The table lists the formation energy, density and band gap of 13 crystals that contain oxygen, calculated with PBE+D3 in CP2K.

| crystal | formation energy (eV/atom) | density (g/cm³) | band gap (eV) |
|---|---|---|---|
| Al2SiO5 (C2/c) | -2.886 | 3.918 | 5.651 |
| SiO2 (rutile) | -2.671 | 4.166 | 5.032 |
| AlGaO3 (R3c) | -2.453 | 5.174 | 3.652 |
| Al2GaInO6 (R3) | -2.340 | 5.604 | 2.875 |
| TeO2 (P4_32_12) | -0.823 | 5.837 | 2.418 |
| BaSrAu4O8 (I-4) | -1.161 | 8.889 | 1.445 |
| BaAu2O4 (I4_1/a) | -1.144 | 8.834 | 1.424 |
| ZnSnO3 (C2/m) | -1.464 | 5.850 | 1.192 |
| MgZn5O6 (Cm) | -1.646 | 5.041 | 1.070 |
| Ba2In2O5 (Ima2) | -2.095 | 6.073 | 0.821 |
| ZnCd2SnO4 (P4mm) | -0.970 | 6.389 | 0.000 |
| BaGeSO2 (P4/mmm) | -1.463 | 5.510 | 0.000 |
| BaPbSO2 (P4/mmm) | -1.310 | 6.474 | 0.000 |

The highest formation energy in the table belongs to TeO2, at -0.823 eV/atom. The lowest formation energy belongs to Al2SiO5, at -2.886 eV/atom. The density is mostly higher where the formation energy is higher, though not in every case. The tendency does not hold for TeO2 and BaPbSO2. Although TeO2 has the higher formation energy, -0.823 eV/atom compared with -1.310 eV/atom, its density of 5.837 g/cm³ is lower than the 6.474 g/cm³ of BaPbSO2. The tendency also fails for BaGeSO2 relative to Ba2In2O5. With a higher formation energy of -1.463 eV/atom compared with -2.095 eV/atom, BaGeSO2 nevertheless shows a lower density, 5.510 g/cm³ against 6.073 g/cm³. Averaged over the 3 crystals that contain aluminium, the formation energy is -2.560 eV/atom, against -1.475 eV/atom for the rest.